The table lists 13 crystals of space group Imma that contain oxygen with their maximum atomic spin moments, calculated with r2SCAN in VASP. The calculations used structures previously relaxed with PBE+U. Values of mean atomic mass follow directly from the chemical formula.

<table>
<tr><th>crystal</th><th>mean atomic mass (u)</th><th>max. spin moment of an atom (μB)</th></tr>
<tr><td>ZnGaFeO4</td><td>36</td><td>4.15</td></tr>
<tr><td>Y2VSbO7</td><td>42</td><td>1.82</td></tr>
<tr><td>LiTiCrO4</td><td>24</td><td>2.82</td></tr>
<tr><td>CsVTeO6</td><td>45</td><td>0.00</td></tr>
<tr><td>Mn3NiGe2O8</td><td>35</td><td>4.53</td></tr>
<tr><td>MnNiSnO4</td><td>42</td><td>4.45</td></tr>
<tr><td>Li2CrCoO4</td><td>24</td><td>2.81</td></tr>
<tr><td>Na2CrNiO4</td><td>28</td><td>2.44</td></tr>
<tr><td>Mn3NiSn2O8</td><td>42</td><td>4.50</td></tr>
<tr><td>CoNiSnO4</td><td>43</td><td>2.63</td></tr>
<tr><td>LiNiSiO4</td><td>23</td><td>0.90</td></tr>
<tr><td>Mn3NiSi2O8</td><td>29</td><td>4.55</td></tr>
<tr><td>CrAlFeO4</td><td>28</td><td>3.58</td></tr>
</table>

In this set, the mean atomic mass and the maximum atomic spin moment appear unrelated. Averaged over the 4 crystals that contain manganese, the maximum atomic spin moment is 4.51 μB. Over the remaining crystals it is 2.35 μB.